For 12 films with (001) faces that contain germanium, the table gives electron affinity, minimum direct gap and ionisation energy. The values come from PBEsol calculations run in the unnamed plane-wave code.

\begin{tabular}{lrrrrr}
\hline
crystal & crystal structure & film & electron affinity (eV) & minimum direct gap (eV) & ionisation energy (eV) \\
\hline
Ge2SnO6(001) & C2/c & 7.9 Å & 6.165 & 1.17 & 7.2 \\
GeO2(001) & P4\_12\_12 & 7.2 Å & 5.856 & 2.20 & 8.1 \\
Ti2GeSnO8(001) & Immm & 9.8 Å & 5.809 & 1.38 & 7.2 \\
Al2Ga2GeO8(001) & C2/m & 22.9 Å & 5.254 & 1.51 & 6.8 \\
ZnGeO3(001) & Pnma & 5.0 Å & 5.139 & 1.70 & 6.7 \\
Ge2PbSe3(001) & – & 9 Å, Ge at the surface & 4.691 & 0.60 & 5.3 \\
SiGe(001) & C2/c & 9.6 Å, H-capped & 3.957 & 0.32 & 4.3 \\
Ge(001) & Cmcm & 19.8 Å, H-capped & 3.956 & 0.27 & 4.1 \\
HfGeO4(001) & I4\_1/a & 10.5 Å & 3.845 & 3.90 & 7.6 \\
GeN2(001) & Pa-3 & 11.7 Å & 3.838 & 1.71 & 5.0 \\
SiGeN2O(001) & P2\_1 & 14.4 Å & 3.772 & 3.01 & 6.5 \\
SrGeF6(001) & Fm-3m & 12.6 Å & 2.961 & 5.85 & 8.8 \\
\hline
\end{tabular}

As a rule, the entries with a larger minimum direct gap are also those with a higher ionisation energy. Compare GeN2(001) with Ge2SnO6(001). GeN2(001) has the larger minimum direct gap, 1.71 eV against 1.17 eV, and still its ionisation energy of 5.0 eV is lower than the 7.2 eV of Ge2SnO6(001). At the top of the range in minimum direct gap stands SrGeF6(001) with 5.85 eV. At the bottom stands Ge(001) with 0.27 eV.